Computed minimum direct gap and lattice parameter a for crystals of space group P-4m2 that contain nitrogen

Runs in VASP 6.6.1 with SCAN gave the minimum direct gap and lattice parameter a of the 10 crystals of space group P-4m2 that contain nitrogen listed in the table.

| crystal | minimum direct gap (eV) | a (Å) |
|---|---|---|
| Y2AlInN4 | 1.23 | 3.72 |
| ScInN2 | 2.22 | 3.51 |
| AlGaIn2N4 | 1.04 | 3.31 |
| InAlN2 | 1.53 | 3.28 |
| Ga3InN4 | 1.17 | 3.26 |
| GaAlN2 | 3.34 | 3.14 |
| GaAl3N4 | 3.93 | 3.11 |
| ScBN2 | 0.99 | 2.93 |
| InBN2 | 1.08 | 2.93 |
| AlB3N4 | 4.01 | 2.67 |

The largest lattice parameter a in the table was found for Y2AlInN4, at 3.72 Å. The smallest lattice parameter a was that of AlB3N4, at 2.67 Å. No clear relation between the minimum direct gap and the lattice parameter a was seen in this table. Mean lattice parameter a: 2.84 Å for the 3 crystals that contain boron, 3.33 Å for the others.